Surface energy and mean nearest-neighbour distance of films with (0001) faces

The table lists the surface energy and mean nearest-neighbour distance of 12 films with (0001) faces, calculated with PBEsol in GPAW.

```
crystal       crystal structure    film  surface energy (J/m²)  mean nearest-neighbour distance (Å)
TaSi2(0001)              P6_422   4.4 Å                   2.41                               2.5585
MoSn2(0001)              P6_222   9.9 Å                   1.26                               2.7574
Ag(0001)                    hcp  11.8 Å                   0.98                               2.8488
ScSn3(0001)            P6_3/mmc   5.6 Å                   0.48                               3.1117
Co3W(0001)             P6_3/mmc   6.1 Å                   3.17                               2.4571
Ti2O3(0001)                R-3c   4.6 Å                   1.31                               1.8702
MgGeO3(0001)                R-3  13.8 Å                   1.04                               1.9056
Au(0001)                    hcp   7.3 Å                   0.94                               2.8767
Rh2O3(0001)                R-3c   4.6 Å                   1.33                               1.9219
Cu3Sn(0001)            P6_3/mmc   6.4 Å                   1.15                               2.6251
Ti(0001)                    hcp  11.6 Å                   2.15                               2.7507
Si3N4(0001)              P6_3/m   5.8 Å                   2.78                               1.6701
```

In most cases, a crystal with a larger mean nearest-neighbour distance shows a lower surface energy. Compare Ti(0001) with MgGeO3(0001): the mean nearest-neighbour distance is 2.7507 Å for Ti(0001) and 1.9056 Å for MgGeO3(0001), while the surface energy is 2.15 J/m² and 1.04 J/m². So the crystal with the larger mean nearest-neighbour distance here has the higher surface energy. The smallest mean nearest-neighbour distance belongs to Si3N4(0001) (1.6701 Å), the largest mean nearest-neighbour distance to ScSn3(0001) (3.1117 Å).